Calculated elastic constant C44, transverse speed of sound and mean nearest-neighbour distance of crystals that contain sodium

For each of 6 crystals that contain sodium, the table shows the elastic constant C44, transverse speed of sound and mean nearest-neighbour distance. These figures were computed with PBEsol, using VASP.

| crystal | C44 (GPa) | transverse speed of sound (km/s) | mean nearest-neighbour distance (Å) |
|---|---|---|---|
| Na3SbTe4 (I-43m) | 6.62 | 1.1 | 2.9431 |
| NaAuTe (P6_3/mmc) | 6.39 | 1.4 | 2.9160 |
| Na6SeS2 (I4/mmm) | 17.16 | 2.8 | 2.8441 |
| NaSnAs (P6_3mc) | 12.91 | 2.0 | 2.8071 |
| NaSrP (P4/nmm) | 4.52 | 2.1 | 2.7947 |
| NaLi5As2 (P3m1) | 19.12 | 3.1 | 2.5878 |

There is a broad trend in the table. A higher transverse speed of sound tends to go with a smaller mean nearest-neighbour distance, though not in every case. Compare Na6SeS2 with NaSnAs. With 2.8 km/s against 2.0 km/s, Na6SeS2 has the higher transverse speed of sound. Its mean nearest-neighbour distance, however, is larger, at 2.8441 Å against 2.8071 Å. The mean nearest-neighbour distance is largest for Na3SbTe4, at 2.9431 Å, and smallest for NaLi5As2, at 2.5878 Å.